### Bulk modulus, maximum zone-centre phonon frequency without LO shift and shear modulus of crystals of space group Cmmm

The following table contains calculated values of bulk modulus, maximum zone-centre phonon frequency without LO shift and shear modulus for 6 crystals of space group Cmmm. The calculations were carried out in tblite 0.8.0 with GFN1-xTB. Unlike the other values, the mean atomic mass is not a calculated result. It is taken from the formula.

| crystal | bulk modulus (GPa) | max. phonon at Γ, no LO shift (cm⁻¹) | shear modulus (GPa) | mean atomic mass (u) |
|---|---|---|---|---|
| TaW7 | 281.3 | 258 | 139.0 | 183.48 |
| ScTi3C4 | 217.5 | 596 | 110.9 | 29.58 |
| V4C3 | 173.1 | 536 | 82.1 | 34.26 |
| IrRu3O8 | 172.3 | 562 | 67.6 | 51.95 |
| NbRu3O8 | 149.6 | 617 | 62.7 | 43.68 |
| Ru3PbO8 | 84.2 | 525 | 36.9 | 53.20 |

Of all crystals in the table, NbRu3O8 has the highest maximum zone-centre phonon frequency without LO shift, 617 cm⁻¹, while TaW7 has the lowest maximum zone-centre phonon frequency without LO shift, 258 cm⁻¹. When the crystals are compared in pairs, the one with the higher maximum zone-centre phonon frequency without LO shift usually has the lower mean atomic mass. Not all crystals follow the trend, as IrRu3O8 and V4C3 show. The maximum zone-centre phonon frequency without LO shift is higher for IrRu3O8 (562 cm⁻¹ versus 536 cm⁻¹), but the mean atomic mass of IrRu3O8, 51.95 u, is higher than that of V4C3, 34.26 u.